Calculated band gap and effective electron mass of crystals that contain phosphorus

The band gap and effective electron mass shown below were not measured but calculated, with PBE in ABINIT, for 14 crystals that contain phosphorus. Before these calculations, the crystal structures had already been relaxed with a different method, PBEsol. The values of mean atomic mass are not outcomes of the calculations but follow from the formula of each crystal.

\begin{tabular}{lrrrr}
\hline
crystal & structure & band gap (eV) & electron mass (mₑ) & mean atomic mass (u) \\
\hline
AlAgAs2P2 & C2 & 0.950 & 0.25 & 57.8 \\
B4PN3 & Cm & 1.286 & 0.44 & 14.5 \\
GaB3P4 & P-43m & 0.377 & 0.24 & 28.3 \\
BPO4 & I-4 & 7.468 & 0.59 & 17.6 \\
GaAlP2 & R3m & 0.697 & 0.26 & 39.7 \\
BP & zinc blende & 1.231 & 0.31 & 20.9 \\
Ca3PH3 & Pm-3m & 2.331 & 0.69 & 22.0 \\
Ca3PF3 & Pm-3m & 2.234 & 0.65 & 29.7 \\
B4P3N & Cm & 0.381 & 0.57 & 18.8 \\
GaPO4 & I-4 & 4.881 & 0.56 & 27.4 \\
Al2InP3 & P3m1 & 1.292 & 0.35 & 43.6 \\
B3P2N & Imm2 & 0.667 & 0.38 & 18.1 \\
GaBP2 & P-4m2 & 0.347 & 0.25 & 35.6 \\
GaP & zinc blende & 1.583 & 0.31 & 50.3 \\
\hline
\end{tabular}

Of all the crystals listed, Ca3PH3 has the largest effective electron mass (0.69 mₑ) and GaB3P4 the smallest (0.24 mₑ). The band gap and the effective electron mass generally go up together here: where the band gap is larger, the effective electron mass is usually larger too. We should not expect the rule to hold for every pair. For GaP and B4P3N, the band gap values are 1.583 eV and 0.381 eV, so GaP has the larger one, but the effective electron mass values are 0.31 mₑ and 0.57 mₑ, and the effective electron mass of GaP is smaller. Averaged over the 3 crystals that contain aluminium, the effective electron mass is 0.29 mₑ. For all the other crystals, the average is 0.45 mₑ.